Here we look at 10 crystals that contain selenium. The table shows their band gaps. We calculated these values with HSE06@PBE, using GPAW. Keep in mind how the structures were prepared. They were relaxed earlier with PBE+D3(BJ). The mean atomic mass was not computed by the program. It is simply worked out from the formula.

| crystal | mean atomic mass (u) | band gap (eV) |
|---|---|---|
| Ga4SeS3 (P-6m2) | 56.76 | 2.1 |
| Ga5InSe4S2 (Cm) | 70.29 | 1.6 |
| Sn3Se2S4 (Cm) | 71.37 | 1.6 |
| Ga2In6Se5S3 (Pm) | 82.46 | 1.2 |
| HfSe2 (P6_3mc) | 112.14 | 1.1 |
| GaInSe2 (Pmn2_1) | 85.62 | 1.1 |
| Ga4Te2SeS (Cm) | 80.64 | 1.1 |
| HfSnSe4 (C2/m) | 102.18 | 1.0 |
| Hf4TeSe6S (P3m1) | 112.29 | 0.8 |
| Bi2Te2Se (P2/m) | 150.43 | 0.6 |

The band gap is largest for Ga4SeS3. Its value is 2.1 eV. The band gap is smallest for Bi2Te2Se. Its value is 0.6 eV. The mean atomic mass and the band gap tend to move in opposite directions. Where the mean atomic mass is higher, the band gap is usually smaller. A few crystals may not follow this. Take Ga2In6Se5S3 and Ga4Te2SeS as a counterexample. Their mean atomic mass values are 82.46 u and 80.64 u. Their band gap values are 1.2 eV and 1.1 eV. So Ga2In6Se5S3 has the higher mean atomic mass, but its band gap is larger.